Elastic constant C11 and volume per atom computed for a set of crystals that contain gallium

The table lists the elastic constant C11 and volume per atom of 14 crystals that contain gallium, calculated with SevenNet-l3i5 in SevenNet.

| crystal | C11 (GPa) | volume per atom (Å³) |
|---|---|---|
| GaTlSb2 (P-4m2) | 53.7 | 34.4 |
| GaInBiAs (P3m1) | 47.6 | 32.0 |
| Ga4BiSb3 (P-4m2) | 46.0 | 30.5 |
| La3GaO (Pm-3m) | 90.7 | 25.7 |
| Ga2In3AsP4 (R3m) | 110.0 | 24.8 |
| Ga2InAs2P (P3m1) | 100.1 | 24.6 |
| AlGa2In2P5 (R3m) | 109.8 | 22.9 |
| AlGa6As4P3 (R3m) | 114.5 | 22.4 |
| SrZn2Ga2 (P4/nmm) | 69.4 | 20.9 |
| GaInS2 (P4/mmm) | 83.5 | 20.8 |
| GaInN2 (P3m1) | 228.3 | 13.9 |
| GaBAsN (P3m1) | 137.4 | 13.1 |
| Ga2InBiO6 (P-3m1) | 207.4 | 12.9 |
| Al2GaB2N5 (R3m) | 179.8 | 9.0 |

As a tendency, the volume per atom and the elastic constant C11 move in opposite directions. Compared with SrZn2Ga2, Ga2In3AsP4 goes against the tendency. Its volume per atom is larger (24.8 Å³ against 20.9 Å³), but its elastic constant C11 is higher (110.0 GPa against 69.4 GPa). Among these crystals, the elastic constant C11 is highest for GaInN2 (228.3 GPa) and lowest for Ga4BiSb3 (46.0 GPa).